Calculated shear modulus, Debye temperature and Poisson's ratio for a set of crystals that contain titanium

The table below lists the shear modulus, Debye temperature and Poisson's ratio of 15 crystals that contain titanium, calculated with PET-OMat-S in UPET.

```
crystal,structure,shear modulus (GPa),elastic Debye temperature (K),Poisson's ratio
HfTiV2C2N2,P4/mmm,178,728.60,0.23
Ti7C3N4,I4mm,173,892.65,0.22
Ti2TaIrO8,Pmmm,94,530.79,0.32
TiCo2Sn,Heusler,90,449.56,0.26
TiNbSi4,Amm2,88,580.86,0.24
Ti4SiGe,P-6m2,74,500.62,0.27
ZrTi3Si2Ge2,Pm,72,472.06,0.27
Zr3Ti3SiGe2,P-62m,68,425.42,0.27
Ti2FeCo,Heusler,65,441.42,0.32
Ti4Pd3PtGe4,P-43m,56,341.75,0.32
TiGaAu,half-Heusler,50,291.79,0.31
TiGa2Ag,P4/mmm,49,335.12,0.29
TiPtGe2,Pmc2_1,39,265.06,0.36
Ti2FeNiSn2,P-4m2,38,300.51,0.35
Ti2Al2Cu,R3m,24,308.37,0.39
```

HfTiV2C2N2 has the highest shear modulus in the set, at 178 GPa, while the lowest shear modulus belongs to Ti2Al2Cu, at 24 GPa. On the whole, the higher the Debye temperature, the higher the shear modulus. The rule does not hold for every pair. Although Ti4SiGe has the higher Debye temperature (500.62 K, compared with 449.56 K for TiCo2Sn), its shear modulus of 74 GPa is lower than the 90 GPa of TiCo2Sn.